Change in volume per atom and distance to the site's neighbours of point defects in crystals that contain tin

Here we have 19 point defects in crystals that contain tin, and for each of them the change in volume per atom and distance to the site's neighbours as calculated with PBE+D3. The calculations were run in CP2K 2026.2.

| crystal | crystal structure | defect | change in volume (%) | mean distance to neighbours (Å) |
|---|---|---|---|---|
| Si5SnC6 | Cm | P-doped, cell of 24 atoms | 5.0 | 2.2410 |
| Li2ZnSnO4 | C2/m | 25% Mg | 5.0 | 2.1578 |
| Si3Ge4Sn2C | Imm2 | 12.5% Bi | 3.9 | 2.6635 |
| SiGe4Sn | P3m1 | Sb-doped, cell of 24 atoms | 3.4 | 2.7213 |
| Sn2TeSeS2 | P3m1 | Sb-doped, −0.75% biaxial strain in the (0001) plane, cell of 24 atoms | 2.9 | 2.8767 |
| K2SnAs2S6 | P-3 | 5.56% Cl | 2.3 | 2.7678 |
| Sn4Se5S3 | Cm | 25% Bi | 1.9 | 2.8577 |
| Ge2SnN4 | Imma | O-doped, cell of 28 atoms | 1.7 | 2.1618 |
| Si4Ge3Sn2C3 | P3m1 | Bi-doped, cell of 36 atoms | 1.4 | 2.4543 |
| KSnO3 | P4mm | 12.5% Pb | 1.0 | 2.1451 |
| Sn2SeS3 | C2/m | 8.33% As | 0.7 | 2.7564 |
| Sn4Te3Se2S3 | Pm | Cl-doped, cell of 24 atoms | 0.5 | 2.8850 |
| AuSn4 | Ccce | 25% Ag | 0.4 | 2.9361 |
| SiSn | R3m | 4.76% Al | 0.3 | 2.6552 |
| Ge2SnPb | Pmm2 | 12.5% In | −0.5 | 2.8058 |
| CdSn5O6 | Pmm2 | Sb-doped, cell of 24 atoms | −1.3 | 2.1454 |
| Sn2TeS3 | R-3m | Cl-doped, cell of 24 atoms | −1.6 | 2.8698 |
| ZnSnTe2 | R3m | Cu-doped, cell of 28 atoms | −1.7 | 2.5530 |
| SnO | P4/nmm | 25% N, +1.6% biaxial strain in the (001) plane | −2.0 | 2.2036 |

Knowing the change in volume per atom of a crystal in this table tells us little about its distance to the site's neighbours. Averaged over the 4 crystals that contain oxygen, the distance to the site's neighbours comes to 2.1630 Å. For the remaining crystals the mean is 2.6804 Å.